# Films with (100) faces that contain oxygen: ionisation energy, band gap, surface energy and electron affinity

The ionisation energy, band gap, surface energy and electron affinity of 13 films with (100) faces that contain oxygen were computed at the PBEsol level with Quantum ESPRESSO. The table below collects the results.

```json
[
  {"crystal": "HfO2(100)", "crystal structure": "rutile", "film": "7.2 Å", "ionisation energy (eV)": 7.559, "band gap (eV)": 3.9, "surface energy (J/m²)": 1.446, "electron affinity (eV)": 3.7},
  {"crystal": "Y2O3(100)", "crystal structure": "C2/m", "film": "18.2 Å", "ionisation energy (eV)": 5.237, "band gap (eV)": 3.7, "surface energy (J/m²)": 1.222, "electron affinity (eV)": 1.6},
  {"crystal": "ZrTiO4(100)", "crystal structure": "C2/m", "film": "12.1 Å", "ionisation energy (eV)": 7.388, "band gap (eV)": 3.1, "surface energy (J/m²)": 0.834, "electron affinity (eV)": 4.3},
  {"crystal": "BaSrZrTiO6(100)", "crystal structure": "I-4", "film": "8.6 Å", "ionisation energy (eV)": 5.982, "band gap (eV)": 2.8, "surface energy (J/m²)": 1.135, "electron affinity (eV)": 3.2},
  {"crystal": "Ta2O5(100)", "crystal structure": "Pmmn", "film": "7.7 Å", "ionisation energy (eV)": 6.481, "band gap (eV)": 2.6, "surface energy (J/m²)": 0.714, "electron affinity (eV)": 3.9},
  {"crystal": "HfTiO4(100)", "crystal structure": "I-4m2", "film": "5.8 Å", "ionisation energy (eV)": 6.641, "band gap (eV)": 2.6, "surface energy (J/m²)": 0.861, "electron affinity (eV)": 4.1},
  {"crystal": "GaInO3(100)", "crystal structure": "C2/m", "film": "6.3 Å", "ionisation energy (eV)": 6.826, "band gap (eV)": 2.0, "surface energy (J/m²)": 0.482, "electron affinity (eV)": 4.9},
  {"crystal": "SiO2(100)", "crystal structure": "P2_1", "film": "13.1 Å", "ionisation energy (eV)": 6.509, "band gap (eV)": 1.8, "surface energy (J/m²)": 1.843, "electron affinity (eV)": 4.8},
  {"crystal": "TiSnO4(100)", "crystal structure": "Pmn2_1", "film": "4.6 Å", "ionisation energy (eV)": 6.066, "band gap (eV)": 1.4, "surface energy (J/m²)": 1.986, "electron affinity (eV)": 4.7},
  {"crystal": "MgZn3O4(100)", "crystal structure": "Imm2", "film": "5.2 Å", "ionisation energy (eV)": 5.410, "band gap (eV)": 1.4, "surface energy (J/m²)": 1.202, "electron affinity (eV)": 4.1},
  {"crystal": "SnO2(100)", "crystal structure": "I4/m", "film": "16.0 Å", "ionisation energy (eV)": 7.185, "band gap (eV)": 0.8, "surface energy (J/m²)": 0.866, "electron affinity (eV)": 6.4},
  {"crystal": "Sr2LiReO6(100)", "crystal structure": "I4/m", "film": "8.3 Å", "ionisation energy (eV)": 5.446, "band gap (eV)": 0.6, "surface energy (J/m²)": 1.183, "electron affinity (eV)": 4.9},
  {"crystal": "LiNiO2(100)", "crystal structure": "C2/m", "film": "4.7 Å", "ionisation energy (eV)": 6.671, "band gap (eV)": 0.2, "surface energy (J/m²)": 0.872, "electron affinity (eV)": 6.5}
]
```

- A larger band gap generally went together with a smaller electron affinity.
- One exception was ZrTiO4(100): its band gap was larger than that of Ta2O5(100) (3.1 eV against 2.6 eV), yet its electron affinity was larger (4.3 eV against 3.9 eV).
- Another exception was found for GaInO3(100) and TiSnO4(100). The band gap of GaInO3(100), 2.0 eV, was larger than that of TiSnO4(100), 1.4 eV, but the electron affinity of GaInO3(100), 4.9 eV, was larger than that of TiSnO4(100), 4.7 eV.